**Fermi velocity and density of states near the Fermi level across crystals that contain selenium**

Tabulated are calculated Fermi velocity and density of states near the Fermi level (LDA, Quantum ESPRESSO) for 11 crystals that contain selenium. Before these calculations, each structure was relaxed with r2SCAN. Unlike the other columns, the mean atomic mass is fixed by the formula alone.

| crystal | structure | mean Fermi velocity (×10⁵ m/s) | DOS within 0.2 eV of the Fermi level (states/eV per atom) | mean atomic mass (u) |
|---|---|---|---|---|
| TiSe | NiAs type | 2.4 | 0.69 | 63.42 |
| ZnSe | NiAs type | 3.6 | 0.18 | 72.18 |
| Cd2TeSe | P4/mmm | 4.7 | 0.43 | 107.85 |
| CdCuSe2 | R3m | 4.1 | 0.57 | 83.47 |
| GaAuSe2 | P-3m1 | 5.8 | 0.38 | 106.16 |
| Pt2SeS | P4/mmm | 10.6 | 0.51 | 125.30 |
| Pt2SeO | P4/mmm | 7.2 | 0.63 | 121.28 |
| ZnPtTeSe | P4/mmm | 9.4 | 0.36 | 116.76 |
| CuSe | zinc blende | 5.4 | 0.80 | 71.26 |
| ZnCuSe2 | R3m | 4.5 | 0.49 | 71.72 |
| LiMoSe2 | R-3m | 3.1 | 0.78 | 65.21 |

Pt2SeS has the highest Fermi velocity (10.6 ×10⁵ m/s), TiSe the lowest (2.4 ×10⁵ m/s). Crystals with a higher mean atomic mass mostly have a higher Fermi velocity as well.

An exception is CdCuSe2: its mean atomic mass is higher than that of CuSe (83.47 u against 71.26 u), yet its Fermi velocity is lower (4.1 ×10⁵ m/s against 5.4 ×10⁵ m/s). Averaged over the 3 crystals that contain platinum, the Fermi velocity is 9.1 ×10⁵ m/s. The remaining crystals average 4.2 ×10⁵ m/s.